# Calculated maximum atomic spin moment and density of states near the Fermi level for a set of crystals that contain oxygen

The table below lists the maximum atomic spin moment and density of states near the Fermi level of 14 crystals that contain oxygen. All values were calculated with RPBE in SIESTA. The atomic positions and cell shapes were taken from earlier relaxations carried out with PBE.

```json
[
  {"crystal": "CaIrO3", "structure": "Cmcm", "max. spin moment of an atom (μB)": 0.3, "DOS within 0.2 eV of the Fermi level (states/eV per atom)": 0.600},
  {"crystal": "Cu2GeSnO6", "structure": "R3", "max. spin moment of an atom (μB)": 0.6, "DOS within 0.2 eV of the Fermi level (states/eV per atom)": 0.575},
  {"crystal": "La2AlRuO6", "structure": "C2/m", "max. spin moment of an atom (μB)": 0.7, "DOS within 0.2 eV of the Fermi level (states/eV per atom)": 0.458},
  {"crystal": "SrRuO3", "structure": "Imma", "max. spin moment of an atom (μB)": 1.3, "DOS within 0.2 eV of the Fermi level (states/eV per atom)": 0.388},
  {"crystal": "NiO", "structure": "rock salt", "max. spin moment of an atom (μB)": 1.5, "DOS within 0.2 eV of the Fermi level (states/eV per atom)": 0.403},
  {"crystal": "VCrO3", "structure": "R-3", "max. spin moment of an atom (μB)": 2.6, "DOS within 0.2 eV of the Fermi level (states/eV per atom)": 0.525},
  {"crystal": "LaYFe2O6", "structure": "P4/mmm", "max. spin moment of an atom (μB)": 2.6, "DOS within 0.2 eV of the Fermi level (states/eV per atom)": 0.473},
  {"crystal": "LaCrSO2", "structure": "P4/mmm", "max. spin moment of an atom (μB)": 2.7, "DOS within 0.2 eV of the Fermi level (states/eV per atom)": 0.339},
  {"crystal": "LaFeSO2", "structure": "P4/mmm", "max. spin moment of an atom (μB)": 3.0, "DOS within 0.2 eV of the Fermi level (states/eV per atom)": 0.525},
  {"crystal": "Sc2FeCoO6", "structure": "R3", "max. spin moment of an atom (μB)": 3.1, "DOS within 0.2 eV of the Fermi level (states/eV per atom)": 0.438},
  {"crystal": "Sc2FeNiO6", "structure": "R3", "max. spin moment of an atom (μB)": 3.2, "DOS within 0.2 eV of the Fermi level (states/eV per atom)": 0.411},
  {"crystal": "MnCrO3", "structure": "R-3", "max. spin moment of an atom (μB)": 3.5, "DOS within 0.2 eV of the Fermi level (states/eV per atom)": 0.555},
  {"crystal": "FeNiC2O6", "structure": "R-3", "max. spin moment of an atom (μB)": 3.8, "DOS within 0.2 eV of the Fermi level (states/eV per atom)": 0.463},
  {"crystal": "FeNiSi2O6", "structure": "R-3", "max. spin moment of an atom (μB)": 3.8, "DOS within 0.2 eV of the Fermi level (states/eV per atom)": 0.479}
]
```

In the present set, the maximum atomic spin moment offers no clear indication of the density of states near the Fermi level. Among the crystals in the table, CaIrO3 has the highest density of states near the Fermi level, at 0.600 states/eV per atom, and LaCrSO2 has the lowest density of states near the Fermi level, at 0.339 states/eV per atom.